# Values of volume per atom, density and Drude plasma energy for crystals of space group P4/mmm

For each of 9 crystals of space group P4/mmm, the table gives the volume per atom, density and Drude plasma energy as calculated with PBE in GPAW.

```
crystal  volume per atom (Å³)  density (g/cm³)  Drude plasma energy (eV)
KAg                     34.68              3.5                      2.39
Ti2AlCu                 15.31              5.0                      4.50
ZrVC2                   11.12              6.2                      4.51
TiTaAl2                 16.55              7.1                      5.04
AlCuMo2                 14.65              8.0                      5.87
AgRh                    15.97             11.0                      6.25
CuPt                    13.94             15.4                      6.52
AgPt                    16.53             15.2                      6.65
AuPt                    16.85             19.3                      6.67
```

AuPt has the highest Drude plasma energy in the table, 6.67 eV. The lowest is that of KAg, 2.39 eV. A higher density mostly goes with a higher Drude plasma energy in these crystals. An exception is CuPt: its density is higher than that of AgPt (15.4 g/cm³ against 15.2 g/cm³), yet its Drude plasma energy is lower (6.52 eV against 6.65 eV). Within the table, the 3 crystals that contain platinum show a mean Drude plasma energy of 6.61 eV, compared with 4.76 eV for those that do not.